## Minimum direct gap and elastic constant C12 across crystals that contain cadmium

Unnamed-code calculations at the PBEsol level gave the minimum direct gap and elastic constant C12 of the 15 crystals that contain cadmium listed here. The mean atomic mass is not a calculated result but follows from the formula.

| crystal | minimum direct gap (eV) | mean atomic mass (u) | C12 (GPa) |
|---|---|---|---|
| GaIn3Cd2O8 (R-3m) | 1.040 | 54.8 | 120.5 |
| Mg2ZnCd2Te5 (R3m) | 1.042 | 97.7 | 30.5 |
| Na6CdI8 (Fm-3m) | 2.571 | 84.4 | 6.7 |
| AlInCdO4 (R3m) | 1.115 | 45.5 | 119.9 |
| BeCd4Se5 (I-4) | 0.948 | 85.4 | 42.2 |
| Zn2CdHgS4 (R3m) | 0.599 | 71.5 | 48.6 |
| Cd2SiSnP4 (I-4) | 1.153 | 61.9 | 55.9 |
| Mg2ZnCdO4 (P4/mmm) | 2.272 | 36.3 | 115.3 |
| Cd5Se4S (R3m) | 0.504 | 91.0 | 42.6 |
| MgCdTe2 (I-42d) | 1.505 | 98.0 | 33.2 |
| MgCd5Te3Se3 (P3m1) | 0.350 | 100.5 | 37.4 |
| MgCdS2 (P-3m1) | 1.482 | 50.2 | 59.5 |
| ZnCd5Te4Se2 (P3m1) | 0.261 | 108.0 | 36.5 |
| CaCdO2 (P4/mmm) | 1.221 | 46.1 | 164.1 |
| Zn5Cd2Te6S (R3m) | 0.215 | 96.4 | 34.0 |

The elastic constant C12 tends to be lower where the mean atomic mass is higher. One exception: MgCd5Te3Se3 has a higher mean atomic mass than Na6CdI8 (100.5 u against 84.4 u), while its elastic constant C12 is higher (37.4 GPa against 6.7 GPa). The tendency also fails for ZnCd5Te4Se2 and Mg2ZnCd2Te5. Although the mean atomic mass of ZnCd5Te4Se2 is higher (108.0 u against 97.7 u), its elastic constant C12 is higher (36.5 GPa against 30.5 GPa for Mg2ZnCd2Te5). The elastic constant C12 averages 129.9 GPa over the 4 crystals that contain oxygen and 38.8 GPa over all others. The elastic constant C12 ranges from 6.7 GPa for Na6CdI8 to 164.1 GPa for CaCdO2.